This page collects 14 crystals that contain cobalt together with their net spin moments per atom, which we calculated with PBEsol using GPAW. Structure relaxation was done separately with LDA before the calculations shown here. The mean atomic mass is included for reference and is fixed by the formula, not by any calculation.

```
crystal           mean atomic mass (u)  net moment per atom (μB)
CoPtIr (P3m1)                   148.74                      0.61
Co2PtIr2Ru (Pm)                 133.08                      0.50
InTlCo4 (P-6m2)                  92.49                      0.72
CoRh (R-3m)                      80.92                      0.90
CoRh (Fd-3m)                     80.92                      1.07
AlCo6W (P4/mmm)                  70.55                      0.10
GaInCo4 (P-6m2)                  70.05                      0.64
LaCo3B (Pm-3m)                   65.30                      0.09
Fe4Co3Pd (Im-3m)                 63.32                      2.04
AlCo6Mo (P4/mmm)                 59.57                      0.07
NbAlCo6 (P4/mmm)                 59.19                      0.22
MnCoSi (Pnma)                    47.32                      0.88
CaCeCoO4 (Aem2)                  43.30                      0.13
ZnCoO2 (P3m1)                    39.08                      0.71
```

Looking at the net spin moment per atom, the values span from 0.07 μB for AlCo6Mo to 2.04 μB for Fe4Co3Pd. We could not find any clear connection between the mean atomic mass and the net spin moment per atom in these crystals. For the 3 crystals that contain aluminium, the net spin moment per atom averages 0.13 μB, whereas the other crystals come to 0.75 μB on average.